# Mean nearest-neighbour distance and surface energy in films with (110) faces that contain tungsten, calculated values

The table lists the mean nearest-neighbour distance and surface energy of 12 films with (110) faces that contain tungsten, calculated with SevenNet-l3i5 in SevenNet 0.13.0.

| crystal | crystal structure | film | mean nearest-neighbour distance (Å) | surface energy (J/m²) |
|---|---|---|---|---|
| WSnO4(110) | I4_1md | 4.8 Å | 1.89 | 0.573 |
| CrWN2(110) | I4mm | 3.9 Å | 1.92 | 1.587 |
| WMoSi4(110) | P4/mmm | 9.0 Å | 2.53 | 1.620 |
| VWSi4(110) | C2/m | 11.9 Å | 2.51 | 1.814 |
| WP(110) | I4_1md | 3.4 Å | 2.43 | 1.842 |
| TiNi2W(110) | P4/mmm | 7.5 Å | 2.53 | 1.859 |
| W2MoSi6(110) | C2/m | 8.5 Å | 2.51 | 1.930 |
| WMo2(110) | I4/mmm | 6.7 Å | 2.66 | 2.613 |
| TaW3(110) | Fm-3m | 9.0 Å | 2.71 | 3.084 |
| W2Mo5(110) | C2/m | 13.0 Å | 2.65 | 3.229 |
| W(110) | bcc | 9.0 Å | 2.67 | 3.242 |
| TiW6(110) | C2/m | 13.0 Å | 2.58 | 4.052 |

In most cases, a crystal with a larger mean nearest-neighbour distance also has a higher surface energy. Compared with TiW6(110), TaW3(110) has the larger mean nearest-neighbour distance (2.71 Å against 2.58 Å) and still the lower surface energy (3.084 J/m² against 4.052 J/m²). The largest mean nearest-neighbour distance is found for TaW3(110) and the smallest for WSnO4(110), with 2.71 Å and 1.89 Å.